### Point defects in crystals that contain selenium: gap between filled and empty levels and outward shift of the neighbours

Listed below are 14 point defects in crystals that contain selenium with their gap between filled and empty levels and outward shift of the neighbours, as calculated with LDA in SIESTA 5.4.2.

| crystal | crystal structure | defect | gap between filled and empty levels (eV) | mean outward shift of neighbours (Å) |
|---|---|---|---|---|
| Mo2SeS3 | Pmn2_1 | S vacancy (site 2 of 3), cell of 23 atoms | 0.077 | -0.026 |
| WSeS | Pm | W vacancy (next to 2 S and 4 Se), cell of 23 atoms | 0.000 | -0.032 |
| ZnBeSe2 | P3m1 | Be vacancy, cell of 35 atoms | 0.000 | -0.052 |
| Mo4TeSeS6 | Cm | Mo vacancy (site 4 of 4), cell of 23 atoms | 0.000 | -0.053 |
| Ge2SnTe2Se | P3m1 | Ge vacancy (3-fold site), cell of 23 atoms | 0.000 | -0.060 |
| MoSe2 | P6_3/mmc | Mo vacancy, cell of 23 atoms | 0.000 | -0.066 |
| TiSnSeS3 | P3m1 | S-on-Sn antisite, cell of 24 atoms | 0.000 | -0.105 |
| MgSe | rock salt | Se vacancy, cell of 31 atoms | 0.818 | -0.116 |
| ZnSe | wurtzite | Se vacancy, +2% biaxial strain in the (0001) plane, cell of 35 atoms | 1.547 | -0.133 |
| ZnCd3Se4 | P-43m | Zn-on-Cd antisite, cell of 32 atoms | 0.696 | -0.143 |
| Cd5Te2SeS2 | R3m | S vacancy (site 2 of 2), cell of 29 atoms | 0.374 | -0.207 |
| In4Se3S | P3m1 | Se vacancy (site 1 of 3), cell of 31 atoms | 0.400 | -0.289 |
| NaCuSe | P4/nmm | Se vacancy, cell of 23 atoms | 0.927 | -0.310 |
| Zn4SeS3 | P3m1 | S vacancy (site 3 of 3), cell of 31 atoms | 0.922 | -0.337 |

Averaged over the 4 crystals that contain zinc, the gap between filled and empty levels was 0.791 eV, and over the rest 0.260 eV. A larger outward shift of the neighbours mostly went together with a smaller gap between filled and empty levels. Compared with the Ge vacancy in Ge2SnTe2Se, the S vacancy in Mo2SeS3 had a larger outward shift of the neighbours, -0.026 Å against -0.060 Å, but a larger gap between filled and empty levels, 0.077 eV against 0.000 eV, contrary to the tendency.